**Crystals that contain ruthenium: formation energy, basal-plane Drude plasma energy and volume per atom**

What follows is a table of 17 crystals that contain ruthenium. The formation energy, basal-plane Drude plasma energy and volume per atom in it were calculated at the PBE level with VASP.

| crystal | structure | formation energy (eV/atom) | basal-plane Drude plasma energy (eV) | volume per atom (Å³) |
|---|---|---|---|---|
| ZrRuN2 | P-6m2 | −0.18 | 4.4 | 11.156 |
| Ta2RuN3 | P-62m | −0.72 | 3.2 | 11.206 |
| Co3NiRu | I4mm | 0.20 | 4.7 | 11.720 |
| Co3Ru | P-6m2 | 0.13 | 6.1 | 11.746 |
| Al2Ni2PtRu | P4mm | −0.42 | 4.1 | 12.968 |
| NiRu5 | P-6m2 | 0.04 | 7.3 | 13.384 |
| Al2CuIrRu2 | P4/mmm | −0.37 | 5.9 | 13.432 |
| TiAl2Ru3 | P-3m1 | −0.73 | 4.6 | 13.909 |
| TiNiRuSi2 | I-4m2 | −0.58 | 3.6 | 14.101 |
| TaAl2Ru3 | P4/mmm | −0.66 | 4.9 | 14.438 |
| PdRu | P4/mmm | 0.27 | 7.6 | 14.465 |
| Ti2TaRu3 | P4/mmm | −0.61 | 4.3 | 15.045 |
| TiPtRuSi2 | I-4m2 | −0.63 | 3.7 | 15.347 |
| Al3Ru | P-3m1 | −0.21 | 6.5 | 15.447 |
| Al4CuRu | I422 | −0.32 | 6.3 | 15.472 |
| ZrPdRuSi2 | I-4m2 | −0.77 | 4.1 | 15.715 |
| ZrPtRuSi2 | I-4m2 | −0.86 | 4.2 | 15.792 |

- As a rough rule, crystals with a higher formation energy here also tend to have a higher basal-plane Drude plasma energy, though not in every case.
- Compare TiNiRuSi2 with TiAl2Ru3. Although TiNiRuSi2 has the higher formation energy, −0.58 eV/atom against −0.73 eV/atom, its basal-plane Drude plasma energy of 3.6 eV is lower than that of TiAl2Ru3, 4.6 eV.
- The basal-plane Drude plasma energy ranges from 3.2 eV for Ta2RuN3 up to 7.6 eV for PdRu.
- Splitting the table helps here: 4 crystals contain silicon, with a mean basal-plane Drude plasma energy of 3.9 eV, while the others average 5.4 eV.